## The bulk modulus and volume per atom of crystals of four elements from calculation

Calculated values of bulk modulus and volume per atom for 9 crystals of four elements are collected in the table. All calculations used PBEsol and were run in Quantum ESPRESSO.

```
crystal            bulk modulus (GPa)  volume per atom (Å³)
Sc4ZnCdO8 (F-43m)               157.8                 12.30
YAlIn2N4 (Pm)                   139.1                 14.52
SrCaFe4As4 (Cmmm)                90.8                 16.46
Mg2ZnCdS4 (C2/m)                 83.5                 17.63
SrAlGeH (P3m1)                   52.3                 18.72
MgZn2SeS2 (I-4m2)                67.1                 21.29
GaInCu2Se4 (I-4)                 67.6                 22.67
GaInAsP (R3m)                    67.8                 24.01
In4SbAsP2 (P-42m)                56.5                 28.21
```

Crystals with a larger volume per atom tend to have a lower bulk modulus. GaInAsP is an exception: its volume per atom is larger than that of SrAlGeH (24.01 Å³ against 18.72 Å³), yet its bulk modulus is higher (67.8 GPa against 52.3 GPa). At the top of the bulk modulus scale stands Sc4ZnCdO8 with 157.8 GPa, at the bottom SrAlGeH with 52.3 GPa.